Electron affinity, minimum direct gap and ionisation energy in films that contain sulfur

For 6 films that contain sulfur I computed the electron affinity, minimum direct gap and ionisation energy using PBE as implemented in GPAW. The values are collected below. I used structures relaxed with PBEsol as input for these calculations.

| crystal | crystal structure | film | electron affinity (eV) | minimum direct gap (eV) | ionisation energy (eV) |
|---|---|---|---|---|---|
| Na2PS3(110) | C2/m | 16.7 Å | 2.16 | 3.095 | 4.978 |
| SrCaS2(110) | – | 8 Å, Ca at the surface | 2.30 | 2.408 | 4.635 |
| GaCuSeS(010) | Cc | 3.8 Å | 3.56 | 2.135 | 5.641 |
| Zn2CdHgS4(11-20) | P3m1 | 7.9 Å | 4.13 | 1.844 | 5.975 |
| Cd5SeS4(100) | Imm2 | 6.2 Å | 4.04 | 1.784 | 5.826 |
| PtSnS4(110) | Imma | 5.1 Å | 5.22 | 0.362 | 5.527 |

Of all entries, Na2PS3(110) comes out with the largest minimum direct gap (3.095 eV), while PtSnS4(110) has the smallest (0.362 eV). On the whole, the minimum direct gap is smaller where the electron affinity is larger. An exception I find is Zn2CdHgS4(11-20), whose electron affinity (4.13 eV) is larger than that of Cd5SeS4(100) (4.04 eV) while its minimum direct gap (1.844 eV) is larger than that of Cd5SeS4(100) (1.784 eV).